Results on minimum direct gap, effective electron mass and effective hole mass for crystals of space group P-3m1

Calculations with LDA (VWN) in FLEUR have now been completed for 11 crystals of space group P-3m1, and the table presents the resulting minimum direct gap, effective electron mass and effective hole mass. The geometries were not relaxed in the present calculations. They had been relaxed earlier with rev-vdW-DF2.

```
crystal    minimum direct gap (eV)  electron mass (mₑ)  hole mass (mₑ)
GeBi4Te7                      0.36               0.105            0.08
Sc2Ge2Se5                     0.72               0.224            0.82
Sc2Ge2S5                      0.86               0.352            0.60
Ca2Bi2Se5                     0.70               0.178            0.35
ZnCdSe2                       0.78               0.096            0.78
HfSnS4                        1.45               0.429            0.77
WMoO4                         1.21               0.641            0.51
Sc4GeTe7                      0.96               0.596            0.39
ZrSnS4                        1.40               0.465            0.72
Ba2Bi2Se5                     0.41               0.209            0.51
Lu2Ge2O5                      0.83               0.356            1.85
```

On the whole, minimum direct gap and effective electron mass move in the same direction across the table, although individual crystals depart from this. The comparison of ZnCdSe2 with Ba2Bi2Se5 runs against this tendency. Although the minimum direct gap of ZnCdSe2 is larger, at 0.78 eV compared with 0.41 eV, its effective electron mass of 0.096 mₑ is smaller than the 0.209 mₑ of Ba2Bi2Se5.

Another exception concerns HfSnS4 and WMoO4. With a minimum direct gap of 1.45 eV, HfSnS4 exceeds WMoO4 (1.21 eV) in this respect, but its effective electron mass (0.429 mₑ) is smaller than that of WMoO4 (0.641 mₑ). A distinction can be drawn between the 3 crystals that contain bismuth, with a mean minimum direct gap of 0.49 eV, and the rest, with 1.03 eV.